Results for crystals of space group C2 that contain nitrogen: band gaps

For 6 crystals of space group C2 that contain nitrogen, band gaps were calculated with PBE in FLEUR MaX-R8.1 and are tabulated below. All crystal structures had been relaxed with PBEsol before these calculations. Mean atomic masses come directly from the formulas, not from the calculations.

| crystal | band gap (eV) | mean atomic mass (u) |
|---|---|---|
| Zr2Hf2TiAlN6 | 0.00 | 58.2 |
| Ta2W2MoN5 | 0.00 | 89.6 |
| NbMoCN | 0.00 | 53.7 |
| TaNb3N4 | 0.39 | 64.5 |
| Sc2Al2GaInN6 | 1.82 | 34.4 |
| Si3Ge3N8 | 2.99 | 29.6 |

A larger band gap mostly goes with a lower mean atomic mass. An exception: TaNb3N4 has the larger band gap (0.39 eV against 0.00 eV for NbMoCN) but a higher mean atomic mass (64.5 u against 53.7 u).